## Effective hole mass, effective electron mass and band gap of crystals that contain magnesium

The table below lists the effective hole mass, effective electron mass and band gap of 11 crystals that contain magnesium, calculated with PBE+D3(BJ) in SIESTA 5.4.2. The crystal structures used here had been relaxed beforehand with PBEsol. Unlike the other columns, the mean atomic mass comes from the formula alone, not from the calculations.

| crystal | hole mass (mₑ) | electron mass (mₑ) | band gap (eV) | mean atomic mass (u) |
|---|---|---|---|---|
| MgZn2CdO4 (P3m1) | 0.60 | 0.2 | 0.5 | 41.43 |
| MgCu2SnS4 (I-4) | 0.35 | 0.1 | 0.5 | 49.79 |
| MgCd2HgTe4 (Pm) | 0.20 | 0.1 | 0.8 | 120.01 |
| MgZn2CdO4 (Cm) | 0.58 | 0.2 | 0.9 | 41.43 |
| Mg3ZnSe4 (R-3m) | 0.56 | 0.3 | 1.1 | 56.77 |
| MgCd4Se5 (I-4m2) | 0.26 | 0.1 | 1.1 | 86.88 |
| MgZn3O4 (P3m1) | 0.68 | 0.2 | 1.4 | 35.56 |
| Mg3Zn5O8 (P3m1) | 0.86 | 0.3 | 1.4 | 32.99 |
| MgZnSn2O6 (R3) | 2.10 | 0.2 | 2.0 | 42.31 |
| Mg2Hg2OF6 (Pmmn) | 3.29 | 0.5 | 2.1 | 52.71 |
| Mg2SiO4 (P-3m1) | 3.36 | 0.4 | 4.8 | 20.10 |

There is a general trend for the band gap and the effective hole mass to rise together, although it does not hold for every crystal. Compare MgCd4Se5 and MgZn2CdO4 (P3m1). The band gap of MgCd4Se5 (1.1 eV) is larger than that of MgZn2CdO4 (P3m1) (0.5 eV), but the effective hole mass of MgCd4Se5 (0.26 mₑ) is smaller than that of MgZn2CdO4 (P3m1) (0.60 mₑ). For the other crystals the mean band gap is 1.9 eV, whereas the 4 crystals that contain cadmium average 0.8 eV.